Covered here: 10 crystals of space group R3m, each with its maximum zone-centre phonon frequency without LO shift, volume per atom and formation energy as calculated by PET-OMat-S in UPET.

| crystal | max. phonon at Γ, no LO shift (cm⁻¹) | volume per atom (Å³) | formation energy (eV/atom) |
|---|---|---|---|
| BaZnTeSe | 137.66 | 30.92 | −0.96 |
| Cd2AgAuAs2 | 139.12 | 22.29 | 0.05 |
| K2MoBr3Cl3 | 304.98 | 31.03 | −1.41 |
| AlCuAsCl | 385.03 | 22.40 | −0.49 |
| NbGe2B | 492.49 | 15.57 | 0.19 |
| ZrTa2Nb2N5 | 525.12 | 11.17 | −1.10 |
| ScGaN2 | 622.01 | 13.28 | −1.02 |
| Al2PN | 632.55 | 15.21 | −0.70 |
| NbCrCN | 644.46 | 10.13 | −0.45 |
| HfSi3Ge2C2 | 778.71 | 15.16 | 0.11 |

HfSi3Ge2C2 has the highest maximum zone-centre phonon frequency without LO shift in the table, at 778.71 cm⁻¹, and BaZnTeSe the lowest, at 137.66 cm⁻¹. As a rule, though not always, the entries with a higher maximum zone-centre phonon frequency without LO shift show a smaller volume per atom.

For Al2PN (maximum zone-centre phonon frequency without LO shift 632.55 cm⁻¹, volume per atom 15.21 Å³) and ZrTa2Nb2N5 (maximum zone-centre phonon frequency without LO shift 525.12 cm⁻¹, volume per atom 11.17 Å³), the tendency fails: the higher maximum zone-centre phonon frequency without LO shift belongs to Al2PN, yet its volume per atom is larger. The 4 crystals that contain nitrogen have a mean maximum zone-centre phonon frequency without LO shift of 606.03 cm⁻¹, the others one of 373.00 cm⁻¹. Similar maximum zone-centre phonon frequency without LO shift need not mean similar volume per atom: BaZnTeSe (137.66 cm⁻¹, 30.92 Å³) and Cd2AgAuAs2 (139.12 cm⁻¹, 22.29 Å³) show this.